### Computed formation energy and band gap for a set of crystals that contain oxygen

I calculated the formation energy and band gap of 8 crystals that contain oxygen with PBE, using VASP, and the values are collected below. The mean atomic mass requires no calculation beyond the formula itself. With PBE, calculated band gaps usually come out smaller than measured values.

| crystal | structure | formation energy (eV/atom) | band gap (eV) | mean atomic mass (u) |
|---|---|---|---|---|
| La2BiO2 | I4/mmm | −2.71 | 0.00 | 103.8 |
| Ba3Hf2TaO9 | P4/mmm | −3.20 | 0.00 | 72.9 |
| Ba2TiWO6 | P4/mmm | −2.78 | 0.00 | 60.2 |
| NaLaIrO4 | I4mm | −1.83 | 0.00 | 59.7 |
| Na3LiNb2Sb2O12 | R3 | −2.06 | 2.47 | 34.9 |
| Cr2GeO4 | spinel | −1.63 | 0.50 | 34.4 |
| Mg3Zn3Al3GaO12 | Cm | −2.29 | 2.40 | 27.8 |
| Na3PH6O7 | R3 | −1.58 | 4.58 | 12.8 |

- At the top of the range in formation energy is Na3PH6O7 with −1.58 eV/atom, at the bottom Ba3Hf2TaO9 with −3.20 eV/atom.
- Broadly, the formation energy falls as the mean atomic mass rises across the table, though not in every case.
- Compared with Mg3Zn3Al3GaO12, NaLaIrO4 has a higher mean atomic mass (59.7 u against 27.8 u) and still a formation energy that is higher (−1.83 eV/atom against −2.29 eV/atom).
- The mean formation energy is −1.82 eV/atom for the 3 crystals that contain sodium and −2.52 eV/atom for the remaining ones.
- With a mean atomic mass of 60.2 u for Ba2TiWO6 and 59.7 u for NaLaIrO4, the two are close, yet the formation energy differs clearly: −2.78 eV/atom against −1.83 eV/atom.